**Data set on films with (11-20) faces, with density of states near the Fermi level and surface energy**

The values below were calculated, not measured. They cover density of states near the Fermi level and surface energy for 9 films with (11-20) faces and were obtained with PBEsol in FLEUR MaX-R8.1.

```
crystal,crystal structure,film,DOS within 0.2 eV of the Fermi level (states/eV per atom),surface energy (J/m²)
Ag2F(11-20),CdI2 type,5.9 Å,0.137,0.81
ZrHf(11-20),WC type,11.1 Å,0.999,1.94
Ag(11-20),hcp,7.2 Å,0.286,1.18
Ti(11-20),hcp,4.3 Å,1.849,2.07
AgAu(11-20),R-3m,8.6 Å,0.347,1.23
PtRh(11-20),R-3m,6.8 Å,1.860,2.51
S(11-20),Pm-3m,8.9 Å,0.495,0.38
RuMo(11-20),WC type,8.2 Å,0.975,2.97
MoP(11-20),WC type,11.2 Å,0.713,2.73
```

In most pairs of crystals, the one with the higher density of states near the Fermi level also had the higher surface energy. ZrHf(11-20) and MoP(11-20) did not fit the tendency. ZrHf(11-20) had the higher density of states near the Fermi level, 0.999 states/eV per atom against 0.713 states/eV per atom, and still the lower surface energy, 1.94 J/m² against 2.73 J/m². Averaged over the 3 crystals that contain silver, the density of states near the Fermi level was 0.257 states/eV per atom. For the rest it was 1.149 states/eV per atom.